# Cadmium-doped crystals that contain tellurium and their distance to the site's neighbours and density of states near the Fermi level

We calculated distance to the site's neighbours and density of states near the Fermi level for 9 cadmium-doped crystals that contain tellurium with PBEsol, using VASP, and put the results in the table below.

| crystal | crystal structure | defect | mean distance to neighbours (Å) | DOS within 0.4 eV of the Fermi level (states/eV per atom) |
|---|---|---|---|---|
| GeSb2Te4 | R-3m | Cd-doped, cell of 28 atoms | 2.993 | 0.425 |
| CoTe2 | Pnnm | Cd-doped, cell of 24 atoms | 2.832 | 0.679 |
| InCuTeS | R3m | Cd-doped, cell of 28 atoms | 2.716 | 0.288 |
| GaInTe2 | R-3m | Cd-doped, cell of 28 atoms | 3.002 | 0.400 |
| TlCu2Te2 | I4/mmm | Cd-doped, cell of 25 atoms | 2.846 | 0.344 |
| Sb2Te3 | C2/m | Cd-doped, cell of 30 atoms | 3.076 | 0.545 |
| GaIn2Te2Se | P3m1 | Cd-doped, cell of 24 atoms | 2.932 | 0.375 |
| InAuTe2 | R3m | Cd-doped, cell of 28 atoms | 2.824 | 0.242 |
| Cu3PTe4 | I-42m | Cd-doped, cell of 32 atoms | 2.805 | 0.306 |

- In most cases, a crystal with a higher density of states near the Fermi level also has a larger distance to the site's neighbours.
- Cd-doped CoTe2 and Cd-doped GaInTe2 don't follow the trend. The density of states near the Fermi level of Cd-doped CoTe2 is 0.679 states/eV per atom, that of Cd-doped GaInTe2 0.400 states/eV per atom, yet Cd-doped CoTe2 has the smaller distance to the site's neighbours: 2.832 Å against 3.002 Å.
- Of all the crystals listed, Cd-doped Sb2Te3 comes out with the largest distance to the site's neighbours, 3.076 Å, while Cd-doped InCuTeS has the smallest, 2.716 Å.